For 20 crystals that contain germanium I calculated the Poisson's ratio and minimum optical phonon frequency with MACE-MPA-0, running the calculations in MACE 0.3.16. The results are in the table that follows.

```
crystal                    Poisson's ratio  min. optical phonon at Γ (cm⁻¹)
VMoGe3As (Cm)                        0.224                               75
Ge2PNO (Cc)                          0.243                               88
Ge3SnTe4 (C2/m)                      0.245                              -52
Ge2Pb2Te3Se (Pmmm)                   0.271                             -132
Ti2GeSnO8 (Cmm2)                     0.276                               66
ZrNbGe2O8 (I-4m2)                    0.322                              116
ZrNbSiGe (Pmmm)                      0.323                              -61
HfTaGe2O8 (C222)                     0.325                               71
TiGeO3 (cubic perovskite)            0.331                             -270
CuGeAsSe (R3m)                       0.331                               60
Pd2PtRuGe4 (Pm)                      0.341                               73
SiGePbN4 (Pm)                        0.342                               39
Si3Ge2Sn2C3 (P3m1)                   0.343                               39
Pd2SiGe (Pmm2)                       0.348                               89
MgHgGe2As4 (I-4)                     0.350                               24
CoIr5Si2Ge (Pm)                      0.376                               56
NiIrGe (Amm2)                        0.390                               67
MnPtGe (P4_2/mmc)                    0.405                               75
Ni2Ru5Si2Ge2 (P3m1)                  0.428                               55
VRuGe2 (Heusler)                     0.437                               59
```

The minimum optical phonon frequency ranges from -270 cm⁻¹ for TiGeO3 to 116 cm⁻¹ for ZrNbGe2O8. If I sort the crystals by Poisson's ratio, the minimum optical phonon frequencies show no clear pattern along the list. ZrNbGe2O8 and ZrNbSiGe have nearly the same Poisson's ratio, 0.322 and 0.323, but clearly different minimum optical phonon frequencies: 116 cm⁻¹ and -61 cm⁻¹.

Where you see a negative phonon frequency in the table, read it as an imaginary frequency. It shows that the structure is not stable in this form.